For this exercise we computed the band gap, density and volume per atom of 6 crystals with the half-Heusler structure that contain sulfur with PBEsol, using Quantum ESPRESSO 7.5, and collected the results in the following table. The mean atomic mass in the table is not a result of the calculations, since it follows directly from the chemical formula.

```
crystal,band gap (eV),density (g/cm³),volume per atom (Å³),mean atomic mass (u)
CsKS,2.04,3.0,38.24,68
KLiS,2.79,1.7,25.29,26
NaLiS,3.05,1.8,19.43,21
LiAgS,0.44,4.8,17.08,49
ScRhS,0.00,6.0,16.67,60
MnCoS,0.00,6.3,12.73,49
```

If you plot the volume per atom against the density, most points follow a falling trend, so a higher density usually means a smaller volume per atom. You can see an exception in CsKS and KLiS: CsKS has the higher density of the two, 3.0 g/cm³ compared with 1.7 g/cm³, and still its volume per atom (38.24 Å³) is larger than that of KLiS (25.29 Å³).

It may seem surprising that CsKS is denser than KLiS while taking up more volume per atom. The explanation is the mean atomic mass, which is 68 u for CsKS and only 26 u for KLiS. Density is mass over volume per atom, and the heavier atoms more than make up for the extra room. As for the volume per atom, the two ends of the range are marked by CsKS with 38.24 Å³ and by MnCoS with 12.73 Å³.